**Computed surface energy, work function and density of states near the Fermi level of selected films with (010) faces**

Using r2SCAN in GPAW, I worked out the surface energy, work function and density of states near the Fermi level for 9 films with (010) faces, and these calculated values make up the table below.

| crystal | crystal structure | film | surface energy (J/m²) | work function (eV) | DOS within 0.2 eV of the Fermi level (states/eV per atom) |
|---|---|---|---|---|---|
| W5Mo(010) | Cmmm | 6.7 Å | 3.51 | 4.90 | 0.8 |
| TaW(010) | Cmme | 11.5 Å | 2.95 | 4.92 | 0.8 |
| AgW3(010) | Immm | 8.8 Å | 2.58 | 4.96 | 0.8 |
| CoNiGe2(010) | Pmn2_1 | 15.9 Å | 2.42 | 4.77 | 0.6 |
| TiIrSi2(010) | Pmc2_1 | 13.9 Å | 1.62 | 4.71 | 0.6 |
| Ca2GeSn(010) | Amm2 | 7.0 Å | 0.94 | 3.47 | 0.5 |
| ZrTiNbN3(010) | Imm2 | 8.8 Å | 1.50 | 2.59 | 0.4 |
| Ta5NbC3N3(010) | Amm2 | 13.6 Å | 3.35 | 4.53 | 0.3 |
| CrB4(010) | Pnnm | 10.9 Å | 4.24 | 5.96 | 0.3 |

CrB4(010) comes out with the largest work function in the table, 5.96 eV, whilst ZrTiNbN3(010) has the smallest work function, 2.59 eV. On the whole, crystals with a higher surface energy also have a larger work function, although the pattern is not perfect.

One exception concerns W5Mo(010) and AgW3(010). The surface energy is higher for W5Mo(010) (3.51 J/m²) than for AgW3(010) (2.58 J/m²), while the work function of W5Mo(010), at 4.90 eV, is smaller than that of AgW3(010), at 4.96 eV. A further exception is found with Ta5NbC3N3(010) and CoNiGe2(010). Here Ta5NbC3N3(010) has the higher surface energy (3.35 J/m² against 2.42 J/m²), yet its work function is smaller than that of CoNiGe2(010) (4.53 eV against 4.77 eV).